### Computed effective hole mass, mean nearest-neighbour distance, band gap and effective electron mass in crystals of three elements

The values in this table were calculated, not taken from elsewhere: effective hole mass, mean nearest-neighbour distance, band gap and effective electron mass for 6 crystals of three elements, from optB88-vdW runs in CP2K 2026.2.

<table>
<tr><th>crystal</th><th>structure</th><th>hole mass (mₑ)</th><th>mean nearest-neighbour distance (Å)</th><th>band gap (eV)</th><th>electron mass (mₑ)</th></tr>
<tr><td>Ta2MoO8</td><td>Cmm2</td><td>2.287</td><td>1.882</td><td>1.0</td><td>0.63</td></tr>
<tr><td>Ti2CO2</td><td>I-4m2</td><td>3.754</td><td>1.884</td><td>1.0</td><td>0.72</td></tr>
<tr><td>ScPtSb</td><td>half-Heusler</td><td>0.186</td><td>2.778</td><td>0.6</td><td>0.13</td></tr>
<tr><td>Al7Sb2P5</td><td>R3m</td><td>0.306</td><td>2.419</td><td>0.4</td><td>0.35</td></tr>
<tr><td>HfTiS4</td><td>P-3m1</td><td>0.645</td><td>2.495</td><td>0.3</td><td>0.78</td></tr>
<tr><td>Si7Ge4Sn3</td><td>Cm</td><td>0.086</td><td>2.456</td><td>0.3</td><td>0.14</td></tr>
</table>

There was a general tendency for a larger band gap to go with a larger effective hole mass. ScPtSb and HfTiS4 did not fit this. The band gap of ScPtSb was larger (0.6 eV against 0.3 eV), but its effective hole mass was smaller, 0.186 mₑ against 0.645 mₑ.